**The work function and density of states near the Fermi level of films that contain carbon**

The following table gives the calculated work function and density of states near the Fermi level of 7 films that contain carbon. The calculations were carried out with optB88-vdW in SIESTA. The structures used here had previously been relaxed with r2SCAN.

```
crystal	crystal structure	film	work function (eV)	DOS within 0.2 eV of the Fermi level (states/eV per atom)
RuC2(100)	Pmmn	3.8 Å	4.7	0.88
Ge3Sn2C(11-20)	P3m1	5.9 Å	4.5	0.46
Ta2NbC3(10-10)	P-3m1	10.9 Å	4.1	0.42
Nb2Cr2CN(110)	P4mm	6.4 Å	4.0	0.61
HfTi2CN2(10-10)	P-3m1	10.7 Å	3.8	0.38
Nb2C(11-20)	CdI2 type	4.7 Å	3.2	0.90
TiTaC(11-20)	P3m1	6.1 Å	3.1	0.81
```

The values of the work function extend from 3.1 eV, obtained for TiTaC(11-20), up to 4.7 eV, obtained for RuC2(100). When the entries are compared, no systematic connection is found between the density of states near the Fermi level and the work function.